Density, mean nearest-neighbour distance and minimum direct gap of crystals of space group Pmn2_1

This table covers 6 crystals of space group Pmn2_1. Its columns give the density, mean nearest-neighbour distance and minimum direct gap. The numbers come from PBEsol calculations run in the unnamed code.

```json
[
  {"crystal": "CdZnS2", "density (g/cm³)": 4.61, "mean nearest-neighbour distance (Å)": 2.367, "minimum direct gap (eV)": 1.42},
  {"crystal": "ScInO3", "density (g/cm³)": 6.27, "mean nearest-neighbour distance (Å)": 2.148, "minimum direct gap (eV)": 2.45},
  {"crystal": "MgTa2O6", "density (g/cm³)": 7.55, "mean nearest-neighbour distance (Å)": 1.961, "minimum direct gap (eV)": 3.21},
  {"crystal": "TiGeO4", "density (g/cm³)": 5.16, "mean nearest-neighbour distance (Å)": 1.902, "minimum direct gap (eV)": 1.65},
  {"crystal": "ZrTiO4", "density (g/cm³)": 2.99, "mean nearest-neighbour distance (Å)": 1.884, "minimum direct gap (eV)": 3.40},
  {"crystal": "CaSO4", "density (g/cm³)": 2.95, "mean nearest-neighbour distance (Å)": 1.618, "minimum direct gap (eV)": 6.29}
]
```

Let us start with the minimum direct gap. CaSO4 has the largest minimum direct gap in the table, at 6.29 eV. CdZnS2 has the smallest, at 1.42 eV. A pattern appears when we sort by minimum direct gap. As the minimum direct gap becomes larger, the mean nearest-neighbour distance mostly becomes smaller. Some crystals may break the pattern. Take ScInO3 and TiGeO4 as a counterexample. Their minimum direct gap values are 2.45 eV and 1.65 eV. Their mean nearest-neighbour distance values are 2.148 Å and 1.902 Å. So ScInO3 has the larger minimum direct gap, but its mean nearest-neighbour distance is larger.